Comparing bulk modulus, band gap, elastic constant C11 and minimum optical phonon frequency among crystals that contain sodium

The following table gives calculated values for the bulk modulus, band gap, elastic constant C11 and minimum optical phonon frequency of 13 crystals that contain sodium. The calculations were carried out in the unnamed code with PBE.

| crystal | bulk modulus (GPa) | band gap (eV) | C11 (GPa) | min. optical phonon at Γ (cm⁻¹) |
|---|---|---|---|---|
| Na3CuI4 (P-43m) | 14 | 2.1 | 17 | 27.6 |
| Na3LiI4 (R-3m) | 16 | 3.7 | 26 | 31.3 |
| Na3CuBr4 (P-43m) | 18 | 1.7 | 21 | 37.5 |
| Na4LiBr5 (I4/mmm) | 20 | 4.1 | 35 | −102.0 |
| NaCuCl2 (P3m1) | 27 | 1.0 | 36 | 22.5 |
| Na2CdGe (F-43m) | 29 | 0.0 | 43 | 98.8 |
| Na2CdSi (F-43m) | 33 | 0.0 | 50 | 125.8 |
| Na3BiO4 (I-42m) | 40 | 1.5 | 48 | 135.3 |
| NaLiSc2Te4 (P4/mmm) | 46 | 0.0 | 88 | 20.8 |
| Na4LiF5 (I4/mmm) | 47 | 6.1 | 86 | −177.6 |
| NaLaSO (P4/nmm) | 57 | 3.1 | 121 | 44.2 |
| Na2TaNbO6 (P4/m) | 135 | 2.0 | 222 | −151.7 |
| NaLaTi2O6 (P4/mmm) | 178 | 2.0 | 317 | −76.6 |

The table suggests a connection between elastic constant C11 and bulk modulus. Crystals with a higher elastic constant C11 usually show a higher bulk modulus as well. The trend does not hold for Na3LiI4 and Na3CuBr4. Although the elastic constant C11 of Na3LiI4 is higher (26 GPa compared with 21 GPa), its bulk modulus of 16 GPa is lower than the 18 GPa of Na3CuBr4. It is useful to divide the table into two groups. For the 4 crystals that contain oxygen, the mean bulk modulus is 102 GPa. For the other crystals it is 28 GPa. The bulk modulus ranges from 14 GPa for Na3CuI4 to 178 GPa for NaLaTi2O6. It is customary to report imaginary phonon frequencies as negative values, and the table follows that practice. A negative frequency therefore shows that the structure is not stable in this form.